Density of states near the Fermi level and maximum atomic spin moment of films that contain iron, computed values

All density of states near the Fermi level and maximum atomic spin moment values for the 8 films that contain iron below were calculated in FLEUR at the PBEsol level. The geometries were taken from an earlier relaxation with PBE.

| crystal | crystal structure | film | DOS within 0.2 eV of the Fermi level (states/eV per atom) | max. spin moment of an atom (μB) |
|---|---|---|---|---|
| FeAu4(311) | – | 12 Å, Fe at the surface | 0.81 | 3.18 |
| FeCoPt2(110) | Pmmm | 8.8 Å | 0.99 | 3.09 |
| FeNi(110) | P4/mmm | 3.6 Å | 1.07 | 2.92 |
| FeNi3(111) | Cu3Au type | 4.1 Å | 1.24 | 2.91 |
| Fe2Ni3(100) | – | 7 Å, Ni at the surface | 1.13 | 2.83 |
| Fe3Ni(111) | Cu3Au type | 6.2 Å | 1.32 | 2.76 |
| Fe2Co3(001) | I4/mmm | 21.3 Å | 0.72 | 2.73 |
| AlFe(110) | CsCl type | 8.2 Å | 1.00 | 2.09 |

The density of states near the Fermi level ranges from 0.72 states/eV per atom for Fe2Co3(001) up to 1.32 states/eV per atom for Fe3Ni(111). Across these entries, the density of states near the Fermi level does not follow the maximum atomic spin moment in any recognizable way. Similar maximum atomic spin moments, 2.76 μB for Fe3Ni(111) and 2.73 μB for Fe2Co3(001), go here with distinctly different densities of states near the Fermi level, 1.32 states/eV per atom and 0.72 states/eV per atom.